We ran PET-OMat-S calculations in UPET on 17 crystals that contain yttrium and collected their elastic constant C12, minimum optical phonon frequency, elastic constant C33 and elastic constant C44 in the table below.

| crystal | structure | C12 (GPa) | min. optical phonon at Γ (cm⁻¹) | C33 (GPa) | C44 (GPa) |
|---|---|---|---|---|---|
| RbYBr2Cl2 | R3m | 41.6 | 37 | 26 | 11.6 |
| CaY2SnS6 | P-6m2 | 68.9 | -129 | 61 | 26.9 |
| YTaP2Cl2 | R-3m | 68.3 | -107 | 63 | 25.8 |
| Y2GaAg | P4/mmm | 56.4 | 90 | 82 | 41.4 |
| Y2AgAuSb4 | P-4m2 | 56.0 | 44 | 91 | 32.8 |
| Y4InAgHg2 | R-3m | 46.4 | 45 | 101 | 19.8 |
| Y2MgS4 | P-6m2 | 48.6 | 41 | 117 | 6.1 |
| Y3Al2GaN6 | P3m1 | 80.1 | 22 | 192 | 27.1 |
| YNbBe2Si2 | P-3m1 | 63.6 | 170 | 214 | 116.6 |
| YV3O6 | R3 | 168.8 | 159 | 221 | 54.2 |
| Y4TaN5 | I4 | 87.3 | 139 | 228 | 112.4 |
| YAl8Ru4 | I4/mmm | 75.8 | 73 | 234 | 60.9 |
| GdYN2 | P-6m2 | 129.5 | 117 | 245 | 82.3 |
| YPd4B | P6/mmm | 105.3 | 52 | 247 | 39.4 |
| YIn7N8 | P4/mmm | 57.3 | 58 | 251 | 115.1 |
| Y2ScInN4 | R3m | 99.6 | 86 | 309 | 80.4 |
| YSc7N8 | P4/mmm | 75.9 | 96 | 367 | 152.1 |

There is a rough trend in the table: a higher elastic constant C44 mostly comes with a higher minimum optical phonon frequency. For YIn7N8 and YV3O6 the rule breaks down. The elastic constant C44 is 115.1 GPa for YIn7N8 and 54.2 GPa for YV3O6, while the minimum optical phonon frequency is 58 cm⁻¹ for YIn7N8 and 159 cm⁻¹ for YV3O6, so the minimum optical phonon frequency of YIn7N8 is lower. Of all the entries, YSc7N8 has the highest elastic constant C44, at 152.1 GPa, and Y2MgS4 has the lowest, at 6.1 GPa. Although CaY2SnS6 and Y3Al2GaN6 are close in elastic constant C44 (26.9 GPa and 27.1 GPa), they are well apart in minimum optical phonon frequency (-129 cm⁻¹ and 22 cm⁻¹). If we take only the 6 crystals that contain nitrogen, the elastic constant C44 averages 94.9 GPa. Over the remaining crystals it averages 39.6 GPa. A negative number in this phonon table stands for an imaginary frequency. When one appears, the structure is not stable in this form.